This table covers 9 crystals that contain selenium. For each of them it gives the formation energy and density. The values come from rVV10 calculations run in the unnamed code.

| crystal | structure | formation energy (eV/atom) | density (g/cm³) |
|---|---|---|---|
| V2TeSe2S | P3m1 | -0.6153 | 5.373 |
| NbPtSe2S2 | C2/m | -0.5438 | 6.396 |
| ZnSnSeS | Pmc2_1 | -0.5121 | 4.456 |
| GaGeSnSbSe5 | P3m1 | -0.3225 | 5.586 |
| Bi4Te2Se3S | Pm | -0.3097 | 7.190 |
| ReMoSe4 | P-6m2 | -0.3031 | 7.765 |
| Nb2TeSe | P3m1 | -0.1260 | 7.446 |
| HgPbSe2 | P-6m2 | -0.0979 | 6.432 |
| H16Se2C11 | P-1 | -0.0815 | 1.889 |

The density and the formation energy show no clear relation in this table. The highest density in the table belongs to ReMoSe4, with 7.765 g/cm³. The lowest belongs to H16Se2C11, with 1.889 g/cm³. NbPtSe2S2 and HgPbSe2 have nearly the same density, 6.396 g/cm³ and 6.432 g/cm³. Their formation energies differ clearly, -0.5438 eV/atom against -0.0979 eV/atom.